Band gap, electron affinity and ionisation energy of films that contain oxygen

All values in this table were calculated with EV93, using VASP 6.6.1. It covers the band gap, electron affinity and ionisation energy of 7 films that contain oxygen. Structural relaxation had been done separately, with HSE06.

| crystal | crystal structure | film | band gap (eV) | electron affinity (eV) | ionisation energy (eV) |
|---|---|---|---|---|---|
| GeO2(10-11) | P3_121 | 3.4 Å | 0.72 | 5.41 | 6.12 |
| CoAs2O6(10-11) | P-31m | 9.1 Å | 0.95 | 5.00 | 5.94 |
| NbGaO4(010) | P2/c | 16.7 Å | 3.12 | 3.62 | 6.75 |
| GaBiO3(001) | Pcca | 19.8 Å | 2.30 | 1.94 | 4.23 |
| Ba3Lu2O6(101) | I4/mmm | 4.2 Å | 1.89 | 1.67 | 3.56 |
| SrO2(100) | Cmcm | 5.2 Å | 1.82 | 1.60 | 3.42 |
| Li2O(001) | Pnma | 8.7 Å | 2.20 | 1.16 | 3.37 |

The upper end of the ionisation energy range was 6.75 eV, for NbGaO4(010). The lower end was 3.37 eV, for Li2O(001). Crystals with a higher ionisation energy generally had a larger electron affinity as well. The trend did not hold for NbGaO4(010) compared with GeO2(10-11). Although NbGaO4(010) had the higher ionisation energy (6.75 eV versus 6.12 eV), its electron affinity (3.62 eV) was smaller than that of GeO2(10-11) (5.41 eV).